A table of crystals of space group Pm: mean nearest-neighbour distance and band gap

Using PBEsol in VASP, we calculated the mean nearest-neighbour distance and band gap of 8 crystals of space group Pm, and the results are collected in the table below. The mean atomic mass is given by the formula of each crystal, not by the calculations.

```
crystal      mean nearest-neighbour distance (Å)  mean atomic mass (u)  band gap (eV)
Ni3Ag3Mo2                                  2.529                  86.4            0.0
Al3Ga4InP8                                 2.367                  45.2            1.4
Cd3HgTe4                                   2.812                 131.0            0.2
Ga2In2SbAs3                                2.520                  89.5            0.0
AlGaO3                                     1.895                  28.9            2.8
Al4Ga4SbP7                                 2.373                  45.3            0.4
AlGaIn2Sb4                                 2.693                 101.7            0.0
In2AgAu2Pd5                                2.743                 126.4            0.0
```

As a loose trend, the mean nearest-neighbour distance is smaller in those crystals whose band gap is larger. One pair that breaks the pattern is Cd3HgTe4 and Ni3Ag3Mo2. Although Cd3HgTe4 has a larger band gap (0.2 eV, compared with 0.0 eV for Ni3Ag3Mo2), its mean nearest-neighbour distance is larger (2.812 Å, compared with 2.529 Å).

With PBEsol, calculated band gaps tend to come out smaller than those found by measurement. Calculations of this type do not settle whether every crystal listed here can be made, and some of them are purely hypothetical.